**Table of change in volume per atom and maximum gap near the Fermi level for oxygen-doped crystals**

I ran PBE calculations in VASP on 10 oxygen-doped crystals to get their change in volume per atom and maximum gap near the Fermi level. The table gives the results.

| crystal | crystal structure | defect | change in volume (%) | max. gap near the Fermi level (eV) |
|---|---|---|---|---|
| MnCoF4 | Cmm2 | O-doped, cell of 24 atoms | -2.52 | 0.59 |
| ScAlN2 | R-3m | O-doped, cell of 28 atoms | -0.32 | 0.94 |
| YScInN3 | Cmcm | O-doped, cell of 24 atoms | 0.47 | 1.05 |
| GaAlN2 | Cm | O-doped, cell of 36 atoms | 1.25 | 2.44 |
| AlB2N3 | Imm2 | O-doped, cell of 30 atoms | 0.01 | 2.96 |
| Sc3InN4 | P4/mmm | O-doped, −2.4% biaxial strain in the (001) plane, cell of 32 atoms | -0.14 | 0.51 |
| Y3Sc2AlN6 | P2/m | O-doped, cell of 24 atoms | -0.58 | 0.32 |
| Hf3N4 | I-43d | O-doped, cell of 28 atoms | 0.44 | 1.14 |
| Al2PN | Cm | O-doped, −2.25% biaxial strain in the (10-10) plane, cell of 32 atoms | -1.63 | 0.21 |
| Sc2GaInN4 | Pmm2 | O-doped, cell of 32 atoms | 3.66 | 1.57 |

The change in volume per atom ranges from -2.52 % for O-doped MnCoF4 to 3.66 % for O-doped Sc2GaInN4. I see the change in volume per atom and the maximum gap near the Fermi level rising together in most cases: a crystal with a larger change in volume per atom usually has a larger maximum gap near the Fermi level.

An exception I find is O-doped YScInN3, whose change in volume per atom (0.47 %) is larger than that of O-doped AlB2N3 (0.01 %) while its maximum gap near the Fermi level (1.05 eV) is smaller than that of O-doped AlB2N3 (2.96 eV). I see the same kind of exception for O-doped Y3Sc2AlN6 and O-doped MnCoF4. With -0.58 %, O-doped Y3Sc2AlN6 has a larger change in volume per atom than O-doped MnCoF4 with -2.52 %, but its maximum gap near the Fermi level of 0.32 eV is smaller than the 0.59 eV of O-doped MnCoF4. Mean change in volume per atom: 1.33 % over the 3 crystals that contain indium, -0.48 % over the rest.